## Computed values for crystals of space group Pm: mean nearest-neighbour distance and formation energy

For 18 crystals of space group Pm, the mean nearest-neighbour distance and formation energy were calculated with r2SCAN+D3(BJ), using VASP 6.6.1, and are collected in the table below. Note on the mass column: these values follow from the formulas and are not calculated results.

| crystal | mean nearest-neighbour distance (Å) | formation energy (eV/atom) | mean atomic mass (u) |
|---|---|---|---|
| Ga8Se7S | 2.425 | -0.6941 | 71 |
| ZrTaW2SeS7 | 2.444 | -1.0955 | 79 |
| Mo4TeSe3S4 | 2.459 | -0.8277 | 73 |
| TaWSe2S2 | 2.461 | -0.9322 | 98 |
| W4TeSe3S4 | 2.463 | -0.7082 | 102 |
| Pt4Se7S | 2.475 | -0.4502 | 114 |
| YTaSe5S | 2.495 | -1.0280 | 87 |
| Al6Ga2Te3Se5 | 2.498 | -0.6172 | 67 |
| WMoTeSe2S | 2.498 | -0.6274 | 100 |
| Nb4Te5S3 | 2.601 | -0.7658 | 92 |
| Hf2TeSeS2 | 2.610 | -1.5701 | 105 |
| Ti2Te3Se3 | 2.617 | -0.7664 | 89 |
| Sb8Te5SeS6 | 2.630 | -0.2286 | 94 |
| ReW3Te6Se2 | 2.656 | -0.1737 | 138 |
| W4Te7Se | 2.720 | -0.1491 | 142 |
| NbW3Te8 | 2.750 | -0.2105 | 139 |
| Bi4Sb4TeSe5S6 | 2.802 | -0.3615 | 102 |
| BiSb3Te6 | 3.013 | -0.1618 | 134 |

As a tendency, a larger mean nearest-neighbour distance goes with a higher formation energy. A few crystals may depart from it. Compare Hf2TeSeS2 with Ga8Se7S: the mean nearest-neighbour distance is larger for Hf2TeSeS2 (2.610 Å) than for Ga8Se7S (2.425 Å), while the formation energy of Hf2TeSeS2 (-1.5701 eV/atom) is lower than that of Ga8Se7S (-0.6941 eV/atom). This is an exception to the tendency.

The comparison of Ti2Te3Se3 with Pt4Se7S shows the same kind of departure. Although Ti2Te3Se3 has a larger mean nearest-neighbour distance than Pt4Se7S (2.617 Å versus 2.475 Å), its formation energy is lower, -0.7664 eV/atom as opposed to -0.4502 eV/atom. The mean nearest-neighbour distance ranges from 2.425 Å for Ga8Se7S to 3.013 Å for BiSb3Te6.